Point defects in crystals that contain lead: distance to the site's neighbours and change in volume per atom

The following table collects calculated distance to the site's neighbours and change in volume per atom for 15 point defects in crystals that contain lead. We obtain them with PBE in the unnamed code.

\begin{tabular}{lrrrr}
\hline
crystal & crystal structure & defect & mean distance to neighbours (Å) & change in volume (\%) \\
\hline
ZrTi2Pb3O9 & P4mm & N-doped, cell of 30 atoms & 1.846 & -0.2 \\
PbSbClO2 & Cmcm & Cu-doped, cell of 30 atoms & 1.976 & -0.9 \\
Hf3Pb3N8 & Imm2 & C-doped, cell of 28 atoms & 2.327 & 1.1 \\
Si4Ge5Pb & I-4m2 & As-doped, cell of 50 atoms & 2.490 & 0.2 \\
Pb4SeS3 & Cmmm & 25\% Al, +1.5\% biaxial strain in the (001) plane & 2.774 & -8.8 \\
SnPbSeS & R3m & 14.3\% N & 2.844 & -1.6 \\
TaPbS2 & P6\_3/mmc & 12.5\% Ga & 2.908 & -1.3 \\
PbSe & rock salt & P-doped, cell of 32 atoms & 2.976 & -1.3 \\
Pb4TeSeS2 & R3m & As-doped, cell of 32 atoms & 3.015 & -0.8 \\
CdSnPb4Te6 & P-3m1 & In-doped, cell of 36 atoms & 3.200 & -0.7 \\
SnPb4Te2Se3 & Cm & Bi-doped, cell of 30 atoms & 3.237 & 0.3 \\
GePb3TeSe3 & Cm & 8.33\% Cl & 3.249 & 0.2 \\
ZnPb & CsCl type & Mg-doped, cell of 32 atoms & 3.265 & 0.5 \\
CdPbTe2 & R-3m & I-doped, cell of 28 atoms & 3.366 & 1.2 \\
La5Pb3 & P6\_3/mcm & 16.7\% Cd & 3.595 & -1.2 \\
\hline
\end{tabular}

Across the table, the change in volume per atom and the distance to the site's neighbours vary without any evident connection. Crystals that contain sulfur, 4 in this table, reach a mean change in volume per atom of −3.1 %, while the others average −0.1 %.